10 crystals that contain chlorine are listed below with their elastic constant C12 and volume per atom. All values were calculated with AM05 in SIESTA.

| crystal | C12 (GPa) | volume per atom (Å³) |
|---|---|---|
| CsCl (CsCl type) | 7 | 35.175 |
| KCl (rock salt) | 6 | 32.209 |
| NaCaLaCl6 (P312) | 23 | 28.216 |
| LiBiCl6 (R-3) | 10 | 24.520 |
| BaClF (P4/nmm) | 27 | 23.438 |
| MgZr2As3Cl (P4/mmm) | 90 | 21.673 |
| PbClF (P4/nmm) | 45 | 20.383 |
| SnClF (P4/nmm) | 48 | 19.463 |
| CaClF (P4/nmm) | 30 | 17.108 |
| MgZr2N3Cl (P4/mmm) | 85 | 13.601 |

A larger volume per atom mostly goes with a lower elastic constant C12 in this table. One case against the trend: for MgZr2As3Cl the volume per atom is 21.673 Å³ and the elastic constant C12 is 90 GPa, for CaClF the volume per atom is 17.108 Å³ and the elastic constant C12 is 30 GPa. The larger volume per atom here comes with the higher elastic constant C12. KCl sits at the bottom in elastic constant C12 with 6 GPa. MgZr2As3Cl sits at the top with 90 GPa.